## Minimum direct gaps in a set of crystals of three elements

Below are 10 crystals of three elements. Their minimum direct gaps come from PBEsol calculations carried out in ABINIT. The mean atomic mass is not a result of the calculations. It follows from the formula.

```
crystal            minimum direct gap (eV)  mean atomic mass (u)
SrZrO3 (R-3c)                        3.730                    45
NaHO (R3m)                           3.419                    13
Bi2SO2 (I4/mmm)                      1.593                    96
LaNbO4 (P-4m2)                       2.049                    49
NaCoO2 (R3m)                         0.777                    28
ScBiO3 (P6_3/mmc)                    1.756                    60
LiBC (P6_3/mmc)                      1.336                    10
KCuO (I4/mmm)                        1.350                    40
AlGaO3 (I4/mcm)                      0.578                    29
GaInN2 (Cm)                          0.465                    53
```

Of all entries, SrZrO3 has the largest minimum direct gap (3.730 eV) and GaInN2 has the smallest (0.465 eV). No clear link between minimum direct gap and mean atomic mass can be seen in these values.